### A comparison of formation energy, density of states near the Fermi level and mean nearest-neighbour distance among crystals that contain nickel

The following table summarises calculated formation energy, density of states near the Fermi level and mean nearest-neighbour distance for 8 crystals that contain nickel, obtained with PBEsol in GPAW 26.7.0.

```
crystal        structure  formation energy (eV/atom)  DOS within 0.2 eV of the Fermi level (states/eV per atom)  mean nearest-neighbour distance (Å)
NiPt2IrSi4            Pm                      -0.707                                                      0.247                               2.3708
HfNiSi2           P4/mmm                      -0.510                                                      0.458                               2.6833
Ni2Ir2SiGe3           Pm                      -0.448                                                      0.320                               2.3697
Al4Ni3                Cm                      -0.439                                                      0.339                               2.4192
NiS          zinc blende                      -0.407                                                      0.959                               2.1521
Co2NiIrGe4            Pm                      -0.323                                                      0.475                               2.3613
Ni2PdPt             Pmmm                      -0.026                                                      1.497                               2.5968
CoNiPtRu3           P4mm                       0.146                                                      1.351                               2.5520
```

Of the crystals listed, HfNiSi2 has the largest mean nearest-neighbour distance (2.6833 Å), while the smallest mean nearest-neighbour distance belongs to NiS (2.1521 Å). Within this set, the mean nearest-neighbour distance of a crystal gives little indication of its density of states near the Fermi level.